Calculated maximum zone-centre phonon frequency without LO shift and formation energy for crystals that contain niobium

Each of the 6 crystals that contain niobium in the table was calculated with PBE in VASP, and the columns give the maximum zone-centre phonon frequency without LO shift and formation energy that came out.

```
crystal,"max. phonon at Γ, no LO shift (cm⁻¹)",formation energy (eV/atom)
LiNbO3 (cubic perovskite),535.4,-2.453
NbMo2 (I4/mmm),255.5,-0.114
NbGeO4 (Cmmm),700.9,-2.100
Nb3ZnNi (I4mm),245.6,-0.082
NaLiNb2S6 (R3),442.9,-0.902
TaNbAsP (Imm2),371.7,-0.790
```

Among these crystals, LiNbO3 has the lowest formation energy, -2.453 eV/atom, while Nb3ZnNi has the highest formation energy, -0.082 eV/atom. A lower maximum zone-centre phonon frequency without LO shift is usually found in the crystals with a higher formation energy, although not in every case. Compare NbGeO4 with LiNbO3. Although NbGeO4 has a higher formation energy (-2.100 eV/atom versus -2.453 eV/atom), its maximum zone-centre phonon frequency without LO shift is higher (700.9 cm⁻¹ versus 535.4 cm⁻¹).